For this report I calculated the shear modulus, elastic constant C33 and density of 11 crystals of space group P-3m1, using PET-OMat-S+D3(BJ) in UPET 0.3.1, and the results are gathered in the table below.

| crystal | shear modulus (GPa) | C33 (GPa) | density (g/cm³) |
|---|---|---|---|
| YIn5N6 | 92.2 | 294 | 7.937 |
| Hf2CN4 | 32.3 | 338 | 8.273 |
| HfTiS4 | 29.3 | 54 | 4.918 |
| Hf5Se2S8 | 28.3 | 49 | 6.564 |
| HfSnS4 | 26.4 | 42 | 5.334 |
| Si2SeS3 | 22.0 | 24 | 3.378 |
| TiSn2S6 | 19.4 | 31 | 4.127 |
| GaInS2 | 18.8 | 43 | 4.322 |
| Ga2TeSe | 17.1 | 38 | 5.268 |
| SnSeS | 16.7 | 18 | 5.281 |
| Bi3Te2S | 15.5 | 46 | 8.042 |

Crystals whose density is higher mostly turn out to have a higher elastic constant C33 as well. One exception concerns HfSnS4 and HfTiS4. The density is higher for HfSnS4 (5.334 g/cm³) than for HfTiS4 (4.918 g/cm³), while the elastic constant C33 of HfSnS4, at 42 GPa, is lower than that of HfTiS4, at 54 GPa.

Another case that does not fit is SnSeS against GaInS2. Although SnSeS has the higher density, at 5.281 g/cm³ rather than 4.322 g/cm³, its elastic constant C33 of 18 GPa is lower than the 43 GPa calculated for GaInS2. Although the density of YIn5N6 (7.937 g/cm³) is very close to that of Bi3Te2S (8.042 g/cm³), the elastic constant C33 is quite different: 294 GPa against 46 GPa.